Using PET-OMat-S calculations run in UPET, the density and mean nearest-neighbour distance were determined for 11 crystals of space group P6/mmm. The results are shown below. The mean atomic mass given in the table is not a calculated result but follows directly from the chemical formula.

| crystal | density (g/cm³) | mean nearest-neighbour distance (Å) | mean atomic mass (u) |
|---|---|---|---|
| Mg2CrB6 | 3.4 | 1.970 | 18.39 |
| LuCo3B2 | 9.8 | 2.204 | 62.23 |
| Sc2Ta2Al3 | 6.9 | 2.730 | 76.11 |
| YCd3Si2 | 6.1 | 2.918 | 80.38 |
| LuRu3B2 | 10.6 | 2.325 | 83.30 |
| LaCu3Sn2 | 7.8 | 2.782 | 94.49 |
| MgZrIr6Si4 | 12.0 | 2.541 | 115.10 |
| NaPt3B | 13.6 | 2.285 | 123.81 |
| LaLuIr6B4 | 15.2 | 2.372 | 125.87 |
| Hf4Zn3 | 11.7 | 2.751 | 130.01 |
| NdPt5 | 16.5 | 2.778 | 186.61 |

The density ranges from 3.4 g/cm³ for Mg2CrB6 to 16.5 g/cm³ for NdPt5. In these crystals, a higher mean atomic mass generally goes along with a higher density.

Comparing YCd3Si2 with LuCo3B2 shows a departure from the tendency: YCd3Si2 has the higher mean atomic mass (80.38 u versus 62.23 u) but the lower density (6.1 g/cm³ versus 9.8 g/cm³). Density is the mean atomic mass divided by the volume per atom. For YCd3Si2 the mean atomic mass is higher than for LuCo3B2, but the volume per atom is larger still in proportion, 21.87 Å³ against 10.59 Å³. This is why YCd3Si2 is the less dense crystal.